### Calculated defect formation energy and maximum shift of a host atom of point defects in crystals that contain zinc

The table below gives the defect formation energy and maximum shift of a host atom of 6 point defects in crystals that contain zinc, all calculated with PET-MAD-S 1.6 in UPET.

\begin{tabular}{lrrrr}
\hline
crystal & crystal structure & defect & defect formation energy (eV) & max. shift of a host atom (Å) \\
\hline
ZnSnAs2 & R3m & Zn-on-As antisite (next to 1 Sn and 3 Zn), cell of 28 atoms & 1.96 & 0.3 \\
ZnBe3SeO3 & Pm & Zn interstitial, cell of 33 atoms & 2.04 & 2.2 \\
HfZn2 & cubic Laves & Zn vacancy, cell of 23 atoms & 1.52 & 0.1 \\
ZnPt5P & P4/mmm & Pt interstitial, cell of 29 atoms & 3.59 & 1.5 \\
ScZn12 & I4/mmm & Zn vacancy (14-fold site), cell of 25 atoms & 0.73 & 0.1 \\
ZnAl2 & P-3m1 & Zn vacancy, cell of 23 atoms & 0.44 & 0.1 \\
\hline
\end{tabular}

If you compare two crystals, the one with the higher defect formation energy usually has the larger maximum shift of a host atom as well. The trend breaks down for the Pt interstitial in ZnPt5P and the Zn interstitial in ZnBe3SeO3. Although the Pt interstitial in ZnPt5P has the higher defect formation energy of the two (3.59 eV and 2.04 eV), its maximum shift of a host atom is smaller than that of the Zn interstitial in ZnBe3SeO3 (1.5 Å and 2.2 Å). All defects here are neutral, with energies given for exchange of atoms with the pure elements.